VASP calculations with LDA gave the net spin moments per atom of the 12 crystals that contain boron set out in the table. The crystal structures had been relaxed beforehand with PBE. The mean atomic mass is not a calculated result. It follows directly from the formula.

```
crystal           mean atomic mass (u)  net moment per atom (μB)
FeCoB (Fmmm)                      41.9                       0.9
FePtB (Fmmm)                      87.2                       0.7
VMnB2O6 (R-3)                     22.3                       0.6
VMnB2Se6 (R-3)                    60.1                       0.6
Fe3Ni5B4 (Pm)                     42.0                       0.5
FeCoNi2B2 (Fmm2)                  42.3                       0.4
Fe2WB3 (Amm2)                     54.7                       0.4
FeCoB2 (Pmc2_1)                   34.1                       0.3
Fe4NiPtB6 (Amm2)                  45.2                       0.2
Fe2PtB3 (Cmcm)                    56.5                       0.2
MnFeB8 (P2/m)                     19.7                       0.0
FeMoB (Fmmm)                      54.2                       0.0
```

Nearly matching mean atomic mass values, 41.9 u for FeCoB and 42.3 u for FeCoNi2B2, sit alongside a clear difference in net spin moment per atom, 0.9 μB against 0.4 μB. Sorting by mean atomic mass does not bring the net spin moment per atom into any recognisable order here.